This page lists the c-axis phonon-limited resistivity at 300 K, mean nearest-neighbour distance and density of 13 crystals of space group P-3m1. I calculated all values with r2SCAN in the unnamed code.

```
crystal,c-axis phonon-limited resistivity at 300 K (μΩ cm),mean nearest-neighbour distance (Å),density (g/cm³)
WMo3N4,64.87,2.151,10.920
TiTa2C3,17.91,2.206,11.415
HfTi2C3,12.69,2.208,7.850
Ru3Si2,35.19,2.421,8.621
Al3CoNi2,9.48,2.450,6.136
Al3NiCu2,6.66,2.503,5.932
Al3Ni2Rh,10.37,2.505,6.755
In3Rh2,18.80,2.723,9.535
InAuPd2,9.44,2.747,12.622
TaMo2,4.53,2.748,12.655
Lu3Sb2S,67.87,2.895,8.869
La3Sb2S,66.74,3.143,6.010
Y3Mg2Al,40.46,3.208,3.644
```

The highest c-axis phonon-limited resistivity at 300 K in the table belongs to Lu3Sb2S (67.87 μΩ cm), the lowest to TaMo2 (4.53 μΩ cm). In this set, density and c-axis phonon-limited resistivity at 300 K do not seem to be related in any clear way. The 3 crystals that contain nickel have a mean c-axis phonon-limited resistivity at 300 K of 8.84 μΩ cm. The others average 33.85 μΩ cm.